Here we compare 15 crystals of three elements by their elastic constant C11, elastic constant C12, Poisson's ratio and shear modulus. All values come from calculations with PET-MAD-S 1.6 in UPET 0.3.1.

```
crystal                    C11 (GPa)  C12 (GPa)  Poisson's ratio  shear modulus (GPa)
Rb2PtI6 (Fm-3m)                16.70        8.0            0.262                    6
Ag2SnBi (P-6m2)                66.22       60.3            0.472                    4
CdPbSe2 (R-3m)                 86.52       44.2            0.319                   24
LuAlIn2 (P4/mmm)              105.07       47.7            0.270                   35
In5AsP4 (R3m)                 107.60       43.8            0.305                   29
GaAlP2 (P3m1)                 151.76       52.7            0.248                   49
TiNbSi2 (P4/mmm)              201.71      165.1            0.336                   48
Mo2AsP (P-6m2)                312.99       73.8            0.205                  133
W2SiGe (P-6m2)                323.61      131.2            0.232                  142
YSc2N3 (P4/mmm)               354.86       75.5            0.169                  143
SrHfO3 (cubic perovskite)     362.66       69.2            0.238                  106
ScZrN2 (R-3m)                 416.11      102.7            0.202                  157
ZrV3C4 (R-3m)                 447.70      120.4            0.212                  169
TaNb2N3 (R32)                 511.50      134.2            0.182                  210
B4PN3 (P-43m)                 563.49      124.9            0.138                  258
```

The shear modulus and the elastic constant C11 tend to rise together: a higher shear modulus usually comes with a higher elastic constant C11. The tendency does not hold for W2SiGe and SrHfO3. Although W2SiGe has a higher shear modulus (142 GPa against 106 GPa), its elastic constant C11 is lower than that of SrHfO3 (323.61 GPa against 362.66 GPa).